Table of band gaps for crystals that contain selenium

We now look at 13 crystals that contain selenium. Their band gaps, as given below, come from revPBE calculations carried out in PySCF 2.15.1. All structures had first been relaxed with PBE, and the calculations were then done on those structures. The mean atomic mass is simply worked out from the formula, so it is not a result of the calculations.

<table>
<tr><th>crystal</th><th>structure</th><th>band gap (eV)</th><th>mean atomic mass (u)</th></tr>
<tr><td>Hg2SeS</td><td>R-3m</td><td>0.00</td><td>128.1</td></tr>
<tr><td>Cd2BiAsSe6</td><td>P31m</td><td>0.00</td><td>98.3</td></tr>
<tr><td>NbAu3Se3S</td><td>R3m</td><td>0.54</td><td>119.1</td></tr>
<tr><td>Zn2Pb2Se3S</td><td>Pm</td><td>0.43</td><td>101.8</td></tr>
<tr><td>Cd4SeS3</td><td>Pmm2</td><td>0.92</td><td>78.1</td></tr>
<tr><td>Cd6TeSe2S3</td><td>P31m</td><td>0.61</td><td>88.0</td></tr>
<tr><td>Cd2Pb2Se3S</td><td>Pm</td><td>0.53</td><td>113.5</td></tr>
<tr><td>Hg2Pb2Se3S</td><td>Pm</td><td>0.46</td><td>135.6</td></tr>
<tr><td>CaSeO3</td><td>Pnma</td><td>4.15</td><td>33.4</td></tr>
<tr><td>Cd3SeS2</td><td>P3m1</td><td>0.77</td><td>80.1</td></tr>
<tr><td>Cd5TeSe4</td><td>I-4m2</td><td>0.48</td><td>100.6</td></tr>
<tr><td>EuSe</td><td>rock salt</td><td>0.15</td><td>115.5</td></tr>
<tr><td>Cd2SeS</td><td>P3m1</td><td>0.78</td><td>84.0</td></tr>
</table>

Consider Zn2Pb2Se3S 0.43 eV, Cd2Pb2Se3S 0.53 eV, Hg2Pb2Se3S 0.46 eV. A single element is replaced by the one below it in the same group, yet the band gap does not change in one direction throughout. Crystals with a larger band gap mostly have a lower mean atomic mass, although this is a tendency rather than a strict rule. An exception appears with NbAu3Se3S and Cd2BiAsSe6. The mean atomic mass of NbAu3Se3S is higher (119.1 u, against 98.3 u for Cd2BiAsSe6), even though NbAu3Se3S has the larger band gap (0.54 eV, against 0.00 eV).